**Mean nearest-neighbour distance and elastic constant C33 of crystals that contain niobium: calculated values**

Using UPET at the PET-OMat-S level, the mean nearest-neighbour distance and elastic constant C33 were worked out for 7 crystals that contain niobium, as the table shows.

| crystal | mean nearest-neighbour distance (Å) | C33 (GPa) |
|---|---|---|
| Nb3AlN4 (P-6m2) | 2.1944 | 755 |
| Ti3NbN4 (I4/mmm) | 2.1297 | 551 |
| HfTaNb4N6 (P3m1) | 2.2077 | 350 |
| NbAl2Ir (I-4m2) | 2.7493 | 249 |
| NaNbSO2 (P4/mmm) | 2.2584 | 220 |
| Nb5P6 (P6_3/mcm) | 2.5198 | 168 |
| Ti3NbCu2 (P4/mmm) | 2.7147 | 147 |

Among these crystals, Nb3AlN4 had the highest elastic constant C33, at 755 GPa, and Ti3NbCu2 the lowest, at 147 GPa. Crystals with a larger mean nearest-neighbour distance mostly had a lower elastic constant C33. One exception was NbAl2Ir compared with Nb5P6. Its mean nearest-neighbour distance was larger, at 2.7493 Å versus 2.5198 Å, but its elastic constant C33, at 249 GPa, was higher than the 168 GPa of Nb5P6. Nb3AlN4 and HfTaNb4N6 had nearly the same mean nearest-neighbour distance, 2.1944 Å and 2.2077 Å, but clearly different elastic constants C33: 755 GPa and 350 GPa.